What the table holds is the effective electron mass, volume per atom, effective hole mass and minimum direct gap of 18 crystals that contain cadmium, and every value comes from an r2SCAN calculation run in VASP.

| crystal | structure | electron mass (mₑ) | volume per atom (Å³) | hole mass (mₑ) | minimum direct gap (eV) |
|---|---|---|---|---|---|
| Zn2CdTeSe2 | P3m1 | 0.086 | 26.60 | 0.223 | 0.299 |
| Zn2CdTe3 | C222_1 | 0.104 | 30.64 | 0.222 | 1.508 |
| Cd4TeSe2S | Pm | 0.106 | 29.45 | 0.271 | 0.728 |
| Cd6SeS5 | P3m1 | 0.144 | 26.02 | 0.446 | 1.256 |
| ZnCd5SeS5 | P2 | 0.147 | 24.88 | 0.364 | 1.531 |
| Zn3CdTeSeS2 | Cm | 0.159 | 23.92 | 0.333 | 0.916 |
| Ga2CdSe4 | I-4 | 0.166 | 26.10 | 0.363 | 1.934 |
| CdZnS2 | Ima2 | 0.173 | 22.38 | 0.416 | 1.902 |
| Mg3Cd3Te5Se | P3m1 | 0.173 | 33.35 | 0.369 | 1.201 |
| Zn4CdS5 | R3m | 0.193 | 20.64 | 0.591 | 2.119 |
| Zn5Cd3S8 | P3m1 | 0.211 | 21.66 | 0.638 | 1.705 |
| Ga2CdO4 | spinel | 0.227 | 11.52 | 1.487 | 2.403 |
| CdP2 | P2_1/c | 0.244 | 23.47 | 0.368 | 0.732 |
| MgBeCd2S4 | P3m1 | 0.249 | 21.96 | 0.574 | 2.243 |
| Cd2As3I | C2/c | 0.272 | 27.22 | 0.544 | 1.486 |
| Cd4Pb2Se3S3 | P3m1 | 0.342 | 30.24 | 0.910 | 1.672 |
| Sc3AlCd2O8 | R-3m | 0.364 | 12.44 | 0.950 | 3.052 |
| Be3CdO4 | I-42m | 0.389 | 8.80 | 2.274 | 3.709 |

On the whole, effective hole mass and effective electron mass go up together, in the sense that crystals whose effective hole mass is larger mostly have a larger effective electron mass. One exception is Cd6SeS5 against Ga2CdSe4: Cd6SeS5 has the larger effective hole mass (0.446 mₑ against 0.363 mₑ), yet its effective electron mass is smaller, 0.144 mₑ against 0.166 mₑ. The 3 crystals that contain oxygen have a mean effective hole mass of 1.570 mₑ, and the rest a mean of 0.442 mₑ.